# Crystals that contain cobalt: density and volume per atom

Below are the density and volume per atom of 17 crystals that contain cobalt. They come from PBEsol calculations in GPAW.

```
crystal       structure  density (g/cm³)  volume per atom (Å³)
CoPdSn2           P-3m1              9.3                  18.0
Zr2Co2SbP           R3m              7.6                  16.6
SrCo2       cubic Laves              6.9                  16.5
CaCo2As2         I4/mmm              6.4                  15.8
InCoAgPd3          P3m1             10.9                  15.2
MgCo            WC type              5.0                  13.9
TiCoRuMo           Pmmm              9.3                  13.5
VCo2Si6           P-3m1              4.6                  13.4
YCo5             P6/mmm              8.0                  13.2
FeCoPt             C2/m             13.6                  12.6
Co2NiPtSi4           Pm              8.1                  12.5
ZrCo4Mo           F-43m              9.4                  12.4
CoNiS2            P-3m1              6.1                  12.4
Fe2CoPt            Cmcm             12.3                  12.3
TiTaCo6           P-6m2             10.6                  11.4
CoNi2Cu            P2/m              9.3                  10.7
ZrTiCoNiO6           R3              5.6                  10.5
```

The density does not follow the volume per atom in any clear way here. Mean atomic mass in u, divided by volume per atom in Å³, and multiplied by 1.6605, gives the density in g/cm³. Co2NiPtSi4 and Fe2CoPt have nearly the same volume per atom, 12.5 Å³ and 12.3 Å³. Their densities differ clearly: 8.1 g/cm³ and 12.3 g/cm³. On average, the density is 11.3 g/cm³ for the 3 crystals that contain platinum. For the rest, it is 7.8 g/cm³.